Table of ionisation energy and minimum direct gap for films that contain magnesium

For 11 films that contain magnesium, the table gives the ionisation energy and minimum direct gap as calculated with PBE+D3(BJ) in GPAW. The calculations start from crystal structures that PBE has already relaxed.

| crystal | crystal structure | film | ionisation energy (eV) | minimum direct gap (eV) |
|---|---|---|---|---|
| Mg2Sn2BiAs3(11-20) | – | 9 Å, Bi at the surface | 4.700 | 0.349 |
| MgTe2(111) | Pa-3 | 12.3 Å | 5.519 | 0.682 |
| Mg2PBr(11-20) | R3m | 16.9 Å | 5.038 | 0.863 |
| MgH2(100) | rutile | 13.5 Å | 6.012 | 3.651 |
| Mg2TeS(10-10) | – | 7 Å, S at the surface | 5.650 | 1.490 |
| MgTe(10-10) | wurtzite | 8.0 Å | 5.840 | 2.498 |
| MgSnAs2(11-20) | – | 9 Å, As at the surface | 5.082 | 0.560 |
| MgZn2SeS2(100) | I-4m2 | 6.0 Å | 5.795 | 2.204 |
| MgZnSe2(11-20) | P3m1 | 6.2 Å | 6.007 | 2.466 |
| Mg2SeS(11-20) | P3m1 | 4.1 Å | 6.225 | 3.010 |
| MgCd2Te3(11-20) | P3m1 | 9.3 Å | 5.482 | 1.740 |

Of all entries, Mg2SeS(11-20) shows the highest ionisation energy (6.225 eV), while Mg2Sn2BiAs3(11-20) shows the lowest ionisation energy (4.700 eV). The ionisation energy and the minimum direct gap mostly go up together in this table. MgTe2(111) and Mg2PBr(11-20) break the tendency. The ionisation energy is higher for MgTe2(111) (5.519 eV, against 5.038 eV), while the minimum direct gap is smaller for MgTe2(111) (0.682 eV, against 0.863 eV). On average, the ionisation energy is 6.009 eV for the 3 crystals that contain selenium and 5.415 eV for the others.